The table lists formation energy, density and density of states near the Fermi level for 12 crystals of three elements, calculated with r2SCAN in VASP.

| crystal | structure | formation energy (eV/atom) | density (g/cm³) | DOS within 0.2 eV of the Fermi level (states/eV per atom) |
|---|---|---|---|---|
| Ta3NbO5 | Cm | −2.0954 | 11.19 | 0.304 |
| Hf3Ta2N5 | C2/m | −1.6128 | 14.37 | 0.276 |
| Ta2Nb3C5 | Immm | −0.7162 | 10.38 | 0.327 |
| TaVC | P3m1 | −0.6079 | 10.89 | 0.322 |
| Ta3Nb3Ga4 | Amm2 | −0.3862 | 11.02 | 0.345 |
| Al5CuPt | Cm | −0.3508 | 6.16 | 0.306 |
| Mn5AlSi4 | P4/mmm | −0.2114 | 5.91 | 0.422 |
| AlInAs2 | P-3m1 | −0.1800 | 5.85 | 0.323 |
| Cu2SbBr | R-3m | −0.0578 | 7.01 | 0.319 |
| Hf2AlCu | P3m1 | −0.0088 | 10.15 | 0.557 |
| ThV2H2 | P6/mmm | 0.0431 | 8.75 | 0.849 |
| NaAg3H4 | Pmmm | 0.2072 | 6.63 | 0.049 |

Where the density is higher, the formation energy is usually lower. Counterexample: Hf2AlCu, density 10.15 g/cm³, formation energy −0.0088 eV/atom, against Al5CuPt, density 6.16 g/cm³, formation energy −0.3508 eV/atom. The density is higher for Hf2AlCu, the formation energy higher. Of all entries, Hf3Ta2N5 reaches the highest density (14.37 g/cm³), while AlInAs2 has the lowest (5.85 g/cm³).